**Calculated bulk modulus, minimum direct gap and transverse speed of sound for crystals of four elements**

The table below lists the bulk modulus, minimum direct gap and transverse speed of sound of 11 crystals of four elements. I calculated all values with PBE in CP2K.

| crystal | structure | bulk modulus (GPa) | minimum direct gap (eV) | transverse speed of sound (km/s) |
|---|---|---|---|---|
| SiGe2SnO8 | Pmmm | 194.2 | 0.914 | 4.51 |
| BaSrZr2O6 | Fm-3m | 150.2 | 3.169 | 4.02 |
| TaMnAlCo | F-43m | 210.1 | 0.179 | 3.52 |
| TaMnAlRh | F-43m | 217.4 | 0.327 | 3.32 |
| LuGa2InO6 | P-3m1 | 166.5 | 1.687 | 3.22 |
| Sr6BiSbN2 | Fm-3m | 44.3 | 0.192 | 2.73 |
| LaSc2S4I | P4/mmm | 51.6 | 0.614 | 2.12 |
| SrLi3AlTe4 | P-43m | 32.0 | 1.194 | 1.58 |
| CsNaPb2F6 | R3 | 32.0 | 3.964 | 1.41 |
| Cs2Sn4Br5Cl5 | Cm | 7.0 | 3.019 | 1.15 |
| CsPbI2Cl | Pmmm | 15.2 | 2.428 | 0.93 |

Of all the crystals in the table, TaMnAlRh has the highest bulk modulus, 217.4 GPa. The lowest bulk modulus, 7.0 GPa, belongs to Cs2Sn4Br5Cl5. Crystals with a higher transverse speed of sound mostly turn out to have a higher bulk modulus as well.

SiGe2SnO8 and TaMnAlRh break the pattern. With 4.51 km/s, SiGe2SnO8 has the higher transverse speed of sound (against 3.32 km/s for TaMnAlRh), while its bulk modulus of 194.2 GPa is lower than the 217.4 GPa of TaMnAlRh. The 3 crystals that contain caesium have a mean bulk modulus of 18.1 GPa, the others one of 133.3 GPa.